We calculate band gap and electron affinity for 8 films with (110) faces with PBE, running VASP, and list the results below.

| crystal | crystal structure | film | band gap (eV) | electron affinity (eV) |
|---|---|---|---|---|
| Na4H3F(110) | P4/mmm | 7.2 Å | 3.49 | 0.81 |
| Ca4ZnO5(110) | I4/m | 21.1 Å | 2.29 | 1.31 |
| Na2Te(110) | – | 8 Å, Na at the surface | 1.85 | 2.71 |
| Mg2Si(110) | antifluorite | 4.5 Å | 0.56 | 3.23 |
| Si(110) | Ia-3 | 9.4 Å, H-capped | 0.52 | 4.00 |
| Ga5Sb3As2(110) | – | 11 Å, As at the surface | 0.34 | 4.28 |
| InAs(110) | – | 13 Å, As at the surface | 0.49 | 4.36 |
| TlAs(110) | zinc blende | 9.0 Å | 0.27 | 4.41 |

Na4H3F(110) has the largest band gap in the table, at 3.49 eV, and TlAs(110) the smallest, at 0.27 eV. We see a general tendency for a larger electron affinity to go with a smaller band gap.

Compare InAs(110) with Ga5Sb3As2(110): the electron affinity of InAs(110) is larger (4.36 eV against 4.28 eV), and still its band gap is larger, at 0.49 eV against 0.34 eV. For the 3 entries that contain arsenic, the mean band gap comes to 0.37 eV. The other entries give 1.74 eV.